The following data cover 8 films that contain aluminium. Their surface energy and band gap were calculated with PBE, using Quantum ESPRESSO.

| crystal | crystal structure | film | surface energy (J/m²) | band gap (eV) |
|---|---|---|---|---|
| InAlSb2(010) | Cm | 11.5 Å | 0.241 | 0.00 |
| Al2Cu3(001) | C2/m | 8.6 Å | 1.395 | 0.00 |
| AlN(110) | rock salt | 4.3 Å | 3.448 | 0.00 |
| Al3Cu(11-20) | R-3m | 4.3 Å | 1.047 | 0.00 |
| AlAg(10-11) | R-3m | 5.1 Å | 0.775 | 0.00 |
| YAl2InN4(11-20) | P3m1 | 6.8 Å | 0.954 | 1.40 |
| MgAl2N2(11-20) | R-3m | 9.1 Å | 1.795 | 0.83 |
| AlCuH4(100) | Cmmm | 8.8 Å | 0.884 | 0.00 |

Within this set of crystals, the surface energy cannot be read off from the band gap.